I run PBEsol calculations in VASP for 6 crystals of space group Imma that contain silver, and the table shows the resulting density of states near the Fermi level, formation energy and lattice parameter b. The mean atomic mass is taken from the formula, not from the calculations.

| crystal | DOS within 0.2 eV of the Fermi level (states/eV per atom) | formation energy (eV/atom) | b (Å) | mean atomic mass (u) |
|---|---|---|---|---|
| InCuAg | 0.29 | 0.0352 | 5.40 | 95 |
| CuAgHg | 0.30 | 0.1292 | 5.59 | 124 |
| CdCuAg | 0.34 | 0.0542 | 5.53 | 95 |
| MgCuAg | 0.39 | −0.0963 | 5.46 | 65 |
| LaAg2 | 0.81 | −0.2841 | 7.16 | 118 |
| ZrAlAg | 1.19 | −0.3266 | 5.37 | 75 |

The lattice parameter b is largest for LaAg2, at 7.16 Å, and smallest for ZrAlAg, at 5.37 Å. Crystals with a larger lattice parameter b mostly have a higher mean atomic mass as well, though not without exception.

MgCuAg and InCuAg go against this: MgCuAg has the larger lattice parameter b (5.46 Å against 5.40 Å), yet its mean atomic mass is lower, 65 u against 95 u. CdCuAg and MgCuAg have nearly the same lattice parameter b, 5.53 Å and 5.46 Å, but their mean atomic mass differs clearly: 95 u against 65 u.